Minimum direct gap, Young's modulus and elastic constant C44 in crystals of two elements

Here we look at 14 crystals of two elements. The table shows their minimum direct gap, Young's modulus and elastic constant C44. We calculated these values with PBE, using the unnamed code.

| crystal | minimum direct gap (eV) | Young's modulus (GPa) | C44 (GPa) |
|---|---|---|---|
| GaP (wurtzite) | 1.3 | 124.36 | 41.64 |
| AlSb (zinc blende) | 1.3 | 72.64 | 36.59 |
| Ga2S3 (R-3c) | 0.5 | 72.88 | 16.89 |
| MgS (rock salt) | 3.6 | 125.88 | 53.94 |
| Sn3N4 (P31c) | 0.2 | 116.97 | 42.53 |
| InP (zinc blende) | 0.4 | 79.81 | 41.40 |
| In2S3 (R-3c) | 0.5 | 61.68 | 17.68 |
| SiSe2 (I-42d) | 2.5 | 34.49 | 22.05 |
| Al2S3 (R-3c) | 2.7 | 135.56 | 48.09 |
| MgTe (wurtzite) | 2.4 | 32.36 | 10.60 |
| Si3Ge (P-4m2) | 0.7 | 142.85 | 70.73 |
| Cu2O (Pn-3m) | 0.5 | 24.51 | 7.68 |
| SiO2 (P4_12_12) | 5.5 | 66.23 | 71.82 |
| Si9Sn (I-4m2) | 0.3 | 134.98 | 65.19 |

Let us start with the elastic constant C44. SiO2 has the highest elastic constant C44 in the table, at 71.82 GPa. Cu2O has the lowest, at 7.68 GPa. A pattern appears when we sort by Young's modulus. As the Young's modulus becomes higher, the elastic constant C44 mostly becomes higher. Some crystals may break the pattern. Here is one exception. The Young's modulus of GaP is 124.36 GPa, and that of SiO2 is 66.23 GPa. So GaP has the higher Young's modulus. But the elastic constant C44 of GaP is lower: 41.64 GPa, compared with 71.82 GPa for SiO2. Some crystals contain silicon. There are 4 of them. On average, their elastic constant C44 is 57.45 GPa. For the others, the average is 31.70 GPa.